## Volume per atom and density of crystals that contain hafnium

Table of volume per atom and density for 8 crystals that contain hafnium. The calculations were done in tblite with GFN1-xTB. The mean atomic mass is not a calculated result. It follows directly from the formula.

```
crystal	structure	volume per atom (Å³)	mean atomic mass (u)	density (g/cm³)
Zr3HfSe8	P-43m	23.7	90.33	6.3
Zr3HfSe7S	C2	25.9	86.42	5.5
Zr2HfWS8	C2/m	22.8	66.77	4.9
HfTi4C2N3	R3m	9.8	43.60	7.4
HfV5CN5	P3m1	8.8	42.94	8.1
HfTi5N6	P2/m	9.3	41.82	7.5
HfTi7N8	P2/m	9.2	39.10	7.0
HfTa2Si9C12	P31m	12.2	39.05	5.3
```

The density runs from 4.9 g/cm³ for Zr2HfWS8 up to 8.1 g/cm³ for HfV5CN5. Volume per atom and density tend to move in opposite directions here: where the volume per atom is larger, the density is mostly lower. Zr3HfSe8 and HfTa2Si9C12 don't fit this. The volume per atom of Zr3HfSe8 is larger (23.7 Å³ vs. 12.2 Å³), but its density of 6.3 g/cm³ is higher than the 5.3 g/cm³ of HfTa2Si9C12. Zr3HfSe8 ends up denser than HfTa2Si9C12 even with more volume per atom. This is down to atomic mass, which averages 90.33 u for Zr3HfSe8 and 39.05 u for HfTa2Si9C12. On average, the density is 7.5 g/cm³ for the 4 crystals that contain nitrogen and 5.5 g/cm³ for the others.